The following table covers 10 point defects in crystals that contain silicon. It shows their calculated maximum shift of a host atom, defect formation energy and gap between filled and empty levels, obtained with PBE in the unnamed code.

| crystal | crystal structure | defect | max. shift of a host atom (Å) | defect formation energy (eV) | gap between filled and empty levels (eV) |
|---|---|---|---|---|---|
| Si5Ge4Sn | Imm2 | Si-on-Sn antisite, cell of 50 atoms | 0.189 | -0.4 | 0.18 |
| Si3Ge4Sn | P-4m2 | Ge-on-Sn antisite, cell of 32 atoms | 0.125 | -0.2 | 0.22 |
| Si3Ge10Sn3 | Imm2 | Ge-on-Sn antisite (next to 2 Ge and 2 Si), cell of 32 atoms | 0.118 | 0.0 | 0.00 |
| SiGe4Sn3 | Cm | Sn-on-Si antisite, cell of 32 atoms | 0.237 | 0.0 | 0.00 |
| K2BaSi4 | Ima2 | K vacancy (10-fold site), cell of 27 atoms | 1.565 | 1.1 | 0.00 |
| Y2Si2O7 | C2/m | O interstitial, cell of 34 atoms | 0.462 | 1.5 | 4.25 |
| Mg2SiGeO6 | R3 | Ge-on-Si antisite, cell of 40 atoms | 0.105 | 3.0 | 4.34 |
| Si4SnC5 | R3m | C vacancy (site 2 of 5), cell of 29 atoms | 0.174 | 4.6 | 0.00 |
| Si2GeO6 | C2 | O vacancy (site 3 of 3), cell of 53 atoms | 0.553 | 5.1 | 4.21 |
| ZnAl6SiN8 | Pm | Al vacancy (site 1 of 4), cell of 31 atoms | 0.259 | 8.8 | 0.12 |

Averaged over the 3 crystals that contain oxygen, the gap between filled and empty levels is 4.27 eV. Averaged over all other crystals, it is 0.07 eV. Knowing the gap between filled and empty levels of a crystal here tells us little about its defect formation energy. The two are not clearly related.